# A table of crystals that contain copper: mean nearest-neighbour distance, density and density of states near the Fermi level

For each of 11 crystals that contain copper, the table gives the mean nearest-neighbour distance, density and density of states near the Fermi level, computed with HSE06 using the unnamed code.

```json
[
  {"crystal": "Al5Cu", "structure": "Pmmm", "mean nearest-neighbour distance (Å)": 2.692, "density (g/cm³)": 3.54, "DOS within 0.2 eV of the Fermi level (states/eV per atom)": 0.29},
  {"crystal": "MgScCu2", "structure": "Heusler", "mean nearest-neighbour distance (Å)": 2.777, "density (g/cm³)": 4.94, "DOS within 0.2 eV of the Fermi level (states/eV per atom)": 0.56},
  {"crystal": "Sr2NiCuSb2", "structure": "P-6m2", "mean nearest-neighbour distance (Å)": 2.830, "density (g/cm³)": 5.79, "DOS within 0.2 eV of the Fermi level (states/eV per atom)": 0.23},
  {"crystal": "InCu4Sn2Sb", "structure": "I4/mmm", "mean nearest-neighbour distance (Å)": 2.701, "density (g/cm³)": 7.56, "DOS within 0.2 eV of the Fermi level (states/eV per atom)": 0.44},
  {"crystal": "ZrCu2", "structure": "Cmcm", "mean nearest-neighbour distance (Å)": 2.618, "density (g/cm³)": 7.62, "DOS within 0.2 eV of the Fermi level (states/eV per atom)": 0.72},
  {"crystal": "NiCuAg2Sn4", "structure": "C2/m", "mean nearest-neighbour distance (Å)": 2.624, "density (g/cm³)": 8.25, "DOS within 0.2 eV of the Fermi level (states/eV per atom)": 0.29},
  {"crystal": "Co2NiCuSn4", "structure": "C2/m", "mean nearest-neighbour distance (Å)": 2.552, "density (g/cm³)": 8.69, "DOS within 0.2 eV of the Fermi level (states/eV per atom)": 0.39},
  {"crystal": "Cu7Rh", "structure": "Fm-3m", "mean nearest-neighbour distance (Å)": 2.586, "density (g/cm³)": 9.29, "DOS within 0.2 eV of the Fermi level (states/eV per atom)": 0.31},
  {"crystal": "InNi2Cu", "structure": "I4/mmm", "mean nearest-neighbour distance (Å)": 2.592, "density (g/cm³)": 9.40, "DOS within 0.2 eV of the Fermi level (states/eV per atom)": 0.24},
  {"crystal": "CuAg2", "structure": "I4/mcm", "mean nearest-neighbour distance (Å)": 2.606, "density (g/cm³)": 9.48, "DOS within 0.2 eV of the Fermi level (states/eV per atom)": 0.26},
  {"crystal": "Cu2Mo", "structure": "P6/mmm", "mean nearest-neighbour distance (Å)": 2.461, "density (g/cm³)": 9.56, "DOS within 0.2 eV of the Fermi level (states/eV per atom)": 0.68}
]
```

On the whole, crystals with a higher density have a smaller mean nearest-neighbour distance, though the rule is not strict. The comparison of CuAg2 with Co2NiCuSn4 goes against the trend. With 9.48 g/cm³ to 8.69 g/cm³, CuAg2 has the higher density, but with 2.606 Å to 2.552 Å, its mean nearest-neighbour distance is the larger of the two. Sr2NiCuSb2 has the largest mean nearest-neighbour distance in the table, 2.830 Å, and Cu2Mo the smallest mean nearest-neighbour distance, 2.461 Å.

These results do not reveal whether each crystal can be produced in practice. A few of them exist only on paper.